### Point defects in crystals that contain nitrogen compared by distance to the site's neighbours, change in volume per atom and density of states near the Fermi level

For 8 point defects in crystals that contain nitrogen, the distance to the site's neighbours, change in volume per atom and density of states near the Fermi level below were computed with PBEsol using the unnamed code.

| crystal | crystal structure | defect | mean distance to neighbours (Å) | change in volume (%) | DOS within 0.4 eV of the Fermi level (states/eV per atom) |
|---|---|---|---|---|---|
| Ga2In2AsN3 | R3m | Zn-doped, cell of 32 atoms | 2.069 | -2.2 | 0.1 |
| ZrHfN2 | P-6m2 | 25% C | 2.268 | 2.0 | 0.3 |
| MoN | P6_3/mmc | 25% Zn | 2.180 | -0.3 | 0.3 |
| Ta2CN | Cmc2_1 | S-doped, cell of 32 atoms | 2.365 | 2.6 | 0.5 |
| Hf2TiN3 | P2_1/m | 12.5% Zr | 2.256 | 0.3 | 0.4 |
| NbN | NiAs type | H-doped, cell of 36 atoms | 2.188 | -0.1 | 0.3 |
| ZrN | rock salt | 6.25% Ru | 2.241 | -1.1 | 0.4 |
| HfN | rock salt | Ce-doped, cell of 32 atoms | 2.362 | 2.1 | 0.3 |

Where the change in volume per atom is larger, the distance to the site's neighbours tends to be larger too. Compare MoN with 25% Zn and ZrN with 6.25% Ru: the change in volume per atom is -0.3 % against -1.1 %, so larger for MoN with 25% Zn, but the distance to the site's neighbours of MoN with 25% Zn, 2.180 Å, is smaller than the 2.241 Å of ZrN with 6.25% Ru. S-doped Ta2CN has the largest distance to the site's neighbours in the table, 2.365 Å, and Zn-doped Ga2In2AsN3 the smallest, 2.069 Å. Mean distance to the site's neighbours: 2.295 Å for the 3 crystals that contain hafnium, 2.209 Å for the rest.